Calculations with SevenNet-l3i5 in SevenNet 0.13.0 supply the longitudinal speed of sound and Young's modulus of 10 crystals that contain oxygen, which the following table sets side by side.

```
crystal    structure  longitudinal speed of sound (km/s)  Young's modulus (GPa)
HfNbO4        P2_1/c                                 6.5                    197
Zr2NbO6         Immm                                 7.8                    214
KSn2BiO6        Amm2                                 5.5                    168
ScRuBi2O6         R3                                 4.5                    105
Fe3NiO4        Pm-3m                                 5.7                    104
Ca2Zr2SO5     Pmn2_1                                 6.8                    153
CaLaRu2O6      Fm-3m                                 6.0                    126
HfSi2GeO8         P2                                 7.2                    212
LiInSnO4      Pmc2_1                                 5.4                    133
NaNb2AgO6         R3                                 5.0                     66
```

Crystals with a higher longitudinal speed of sound mostly have a higher Young's modulus as well. With a longitudinal speed of sound of 5.7 km/s, Fe3NiO4 outranks LiInSnO4 at 5.4 km/s. Its Young's modulus, however, comes out lower: 104 GPa for Fe3NiO4 against 133 GPa for LiInSnO4. The Young's modulus ranges from 66 GPa for NaNb2AgO6 up to 214 GPa for Zr2NbO6.

Such calculations cannot tell whether all of these crystals can be made. A few of them exist only on paper.